**Calculated work function and density of states near the Fermi level of films that contain platinum**

For 15 films that contain platinum, the work function and density of states near the Fermi level were calculated with PBE, using CP2K. The values are given in the table below. All calculations were performed on structures previously relaxed with PBEsol.

```
crystal          crystal structure                     film  work function (eV)  DOS within 0.2 eV of the Fermi level (states/eV per atom)
Pt2Si3(0001)              P6_3/mmc                   12.0 Å               4.358                                                      0.301
Zn2PdPt(110)                  Pmmm                    8.7 Å               4.867                                                      0.312
AlPt(001)                    P2_13                    7.3 Å               4.595                                                      0.318
PtTe2(10-10)             CdI2 type                   10.5 Å               4.407                                                      0.329
MnPtSb(110)           half-Heusler                    8.7 Å               4.421                                                      0.363
Al3Ni2Pt(010)                 Cmmm                   18.5 Å               4.897                                                      0.391
PdPtSiGe(100)               Pmn2_1                    7.2 Å               4.681                                                      0.393
Pt2Ge(10-10)                 P-62m                    5.9 Å               4.977                                                      0.421
SrCaCdPt2(010)                Imm2                    8.8 Å               3.207                                                      0.458
Ni2PdPtSi4(010)                  –  12 Å, Pd at the surface               4.358                                                      0.465
CoPtSi2(001)                  P2_1                    4.7 Å               4.991                                                      0.543
TiPtSi2(100)                Pmn2_1                    6.0 Å               4.643                                                      0.616
NiPtSi2(010)                Pmc2_1                    5.8 Å               4.840                                                      0.631
Pt3Ge(010)                    C2/m                    7.8 Å               5.243                                                      0.688
Zr2ZnPt(110)                  P4mm                    7.1 Å               4.094                                                      0.797
```

The values of the work function and of the density of states near the Fermi level show no evident relation to each other in this table. Zr2ZnPt(110) is found to have the highest density of states near the Fermi level in the table (0.797 states/eV per atom), while Pt2Si3(0001) has the lowest (0.301 states/eV per atom). A similar work function does not imply a similar density of states near the Fermi level: PdPtSiGe(100) and TiPtSi2(100), at 4.681 eV and 4.643 eV, have a density of states near the Fermi level of 0.393 states/eV per atom and 0.616 states/eV per atom respectively.